Below are effective hole mass and band gap of 7 crystals that contain carbon. We calculated them with VASP 6.6.1 at the TPSS level.

```
crystal          hole mass (mₑ)  band gap (eV)
Ge3C5 (Cm)                 0.41          0.756
TiSiC2 (P3m1)              0.34          0.994
GeC7 (Cm)                  0.55          1.336
SiSn3C4 (P-43m)            0.55          1.515
GeC (wurtzite)             0.45          2.362
SrCN2 (R-3m)               0.91          3.597
MgCO3 (R-3c)               3.22          5.230
```

MgCO3 has the largest band gap here (5.230 eV). Ge3C5 has the smallest (0.756 eV). Crystals with a larger band gap mostly have a larger effective hole mass as well. An example against the trend: GeC has a band gap of 2.362 eV, GeC7 one of 1.336 eV. The effective hole mass of GeC is 0.45 mₑ, which is smaller than 0.55 mₑ for GeC7.